Calculated values of density, minimum direct gap and lattice parameter a for 14 crystals of space group Fd-3m follow. Method: r2SCAN. Program: GPAW. The mean atomic mass is not calculated but follows from the formula.

```json
[
  {"crystal": "SiO2", "density (g/cm³)": 1.9, "minimum direct gap (eV)": 6.05, "mean atomic mass (u)": 20, "a (Å)": 7.44},
  {"crystal": "GeO2", "density (g/cm³)": 2.8, "minimum direct gap (eV)": 3.43, "mean atomic mass (u)": 35, "a (Å)": 7.96},
  {"crystal": "KAlO2", "density (g/cm³)": 2.5, "minimum direct gap (eV)": 3.69, "mean atomic mass (u)": 25, "a (Å)": 8.01},
  {"crystal": "AlTlO2", "density (g/cm³)": 6.8, "minimum direct gap (eV)": 2.83, "mean atomic mass (u)": 66, "a (Å)": 8.02},
  {"crystal": "RbAlO2", "density (g/cm³)": 3.7, "minimum direct gap (eV)": 4.23, "mean atomic mass (u)": 36, "a (Å)": 8.05},
  {"crystal": "CsAlO2", "density (g/cm³)": 4.7, "minimum direct gap (eV)": 5.32, "mean atomic mass (u)": 48, "a (Å)": 8.15},
  {"crystal": "TiO2", "density (g/cm³)": 1.8, "minimum direct gap (eV)": 3.80, "mean atomic mass (u)": 27, "a (Å)": 8.36},
  {"crystal": "Cu2O", "density (g/cm³)": 3.2, "minimum direct gap (eV)": 1.26, "mean atomic mass (u)": 48, "a (Å)": 8.42},
  {"crystal": "NaTaO3", "density (g/cm³)": 5.9, "minimum direct gap (eV)": 3.61, "mean atomic mass (u)": 50, "a (Å)": 10.41},
  {"crystal": "SnS2", "density (g/cm³)": 4.3, "minimum direct gap (eV)": 1.61, "mean atomic mass (u)": 61, "a (Å)": 10.43},
  {"crystal": "La2Ti2O7", "density (g/cm³)": 5.7, "minimum direct gap (eV)": 3.28, "mean atomic mass (u)": 44, "a (Å)": 10.44},
  {"crystal": "Sn2Bi2O7", "density (g/cm³)": 8.5, "minimum direct gap (eV)": 3.48, "mean atomic mass (u)": 70, "a (Å)": 10.62},
  {"crystal": "TaTlO3", "density (g/cm³)": 9.5, "minimum direct gap (eV)": 1.43, "mean atomic mass (u)": 87, "a (Å)": 10.66},
  {"crystal": "SnSe2", "density (g/cm³)": 5.6, "minimum direct gap (eV)": 0.81, "mean atomic mass (u)": 92, "a (Å)": 10.93}
]
```

A larger minimum direct gap tends to go with a lower mean atomic mass. Sn2Bi2O7 is an exception: its minimum direct gap is larger than that of Cu2O (3.48 eV against 1.26 eV), yet its mean atomic mass is higher (70 u against 48 u).

Another exception concerns CsAlO2, whose minimum direct gap of 5.32 eV is larger than the 3.43 eV of GeO2, but whose mean atomic mass of 48 u is higher than the 35 u of GeO2. Of the crystals, 3 contain tin. Their mean minimum direct gap is 1.97 eV, against 3.54 eV for the rest. Similar minimum direct gap does not imply similar mean atomic mass: GeO2 and Sn2Bi2O7 have 3.43 eV and 3.48 eV but 35 u and 70 u.